## Results for crystals of two elements: net spin moments per atom

Calculations with rSCAN in GPAW provided the net spin moments per atom of 9 crystals of two elements, which are listed in the table below. Before these calculations, all structures were relaxed with PBEsol. The column with the mean atomic mass is derived from the formula and not from any calculation.

| crystal | mean atomic mass (u) | net moment per atom (μB) |
|---|---|---|
| CrN (rock salt) | 33 | 1.4 |
| MnFe (CsCl type) | 55 | 1.7 |
| CoCu2 (fluorite) | 62 | 0.7 |
| Co3Se4 (C2/m) | 70 | 0.2 |
| NbCo (CsCl type) | 76 | 0.0 |
| CoPd (WC type) | 83 | 1.2 |
| MnTe (NiAs type) | 91 | 0.0 |
| AgRh (P4/mmm) | 105 | 0.4 |
| MnPt (P4/mmm) | 125 | 0.0 |

For most pairs of crystals, the one with the higher mean atomic mass has the smaller net spin moment per atom. The comparison of AgRh with NbCo departs from the trend: the mean atomic mass is 105 u for AgRh and 76 u for NbCo, but the net spin moment per atom is 0.4 μB and 0.0 μB, so AgRh has the larger value.